**Calculated density of states near the Fermi level and lattice parameter a for crystals with the antifluorite structure**

Below are 19 crystals with the antifluorite structure with their density of states near the Fermi level and lattice parameter a. Each value was calculated in GPAW with LDA.

```
crystal  DOS within 0.2 eV of the Fermi level (states/eV per atom)  a (Å)
Ge2Sn                                                        0.616   6.61
In2Au                                                        0.336   6.45
In2Rh                                                        0.502   6.22
In2Cu                                                        0.322   6.16
Rh2Bi                                                        0.457   6.08
Ga2Au                                                        0.298   6.04
Al2Au                                                        0.300   5.96
Ta2Si                                                        0.659   5.95
Rh2Sb                                                        0.402   5.93
Al2Pt                                                        0.385   5.86
Al2Ir                                                        0.414   5.81
Al2Rh                                                        0.472   5.78
Al2Ru                                                        0.397   5.77
Ti2Co                                                        0.920   5.66
Al2Ni                                                        0.419   5.58
Al2Co                                                        0.608   5.56
Cu2Ge                                                        0.362   5.54
Rh2P                                                         0.308   5.46
Be2Ge                                                        0.084   5.30
```

In this table, the density of states near the Fermi level says little about the lattice parameter a.